## Calculated mean nearest-neighbour distance, band gap, work function and surface energy of films that contain selenium

The table lists mean nearest-neighbour distance, band gap, work function and surface energy for 8 films that contain selenium. All values were calculated with PBEsol in GPAW.

| crystal | crystal structure | film | mean nearest-neighbour distance (Å) | band gap (eV) | work function (eV) | surface energy (J/m²) |
|---|---|---|---|---|---|---|
| NaMo3Se3(0001) | P6_3/m | 11.2 Å | 2.6353 | 0.000 | 4.6 | 1.08 |
| NbPSe(100) | Immm | 3.4 Å | 2.4109 | 0.000 | 4.4 | 1.04 |
| ScSe(11-20) | NiAs type | 7.5 Å | 2.6366 | 0.000 | 3.3 | 1.02 |
| FeSe(10-10) | NiAs type | 9.7 Å | 2.4438 | 0.000 | 5.0 | 0.80 |
| CdSe(110) | rock salt | 6.0 Å | 2.7606 | 0.000 | 4.9 | 0.68 |
| CrCuSe2(11-20) | R3m | 5.5 Å | 2.3689 | 0.000 | 5.0 | 0.60 |
| Te11Se(001) | C2 | 17.7 Å | 2.8646 | 0.000 | 4.8 | 0.50 |
| PdSe2(100) | Pa-3 | 6.2 Å | 2.4641 | 0.000 | 5.0 | 0.33 |

A higher surface energy mostly goes with a smaller work function here. The trend is not followed by FeSe(10-10) and Te11Se(001). The surface energy of FeSe(10-10) is higher (0.80 J/m², against 0.50 J/m² for Te11Se(001)), while the work function of FeSe(10-10), at 5.0 eV, is larger than the 4.8 eV of Te11Se(001).

Another exception is given by NaMo3Se3(0001) and ScSe(11-20). The surface energy of NaMo3Se3(0001) is higher, at 1.08 J/m² against 1.02 J/m², but its work function of 4.6 eV is larger than that of ScSe(11-20), which is 3.3 eV. With almost equal surface energy, 1.04 J/m² for NbPSe(100) and 1.02 J/m² for ScSe(11-20), the two still differ clearly in work function (4.4 eV and 3.3 eV). NaMo3Se3(0001) has the highest surface energy in the table, at 1.08 J/m². PdSe2(100) has the lowest, at 0.33 J/m².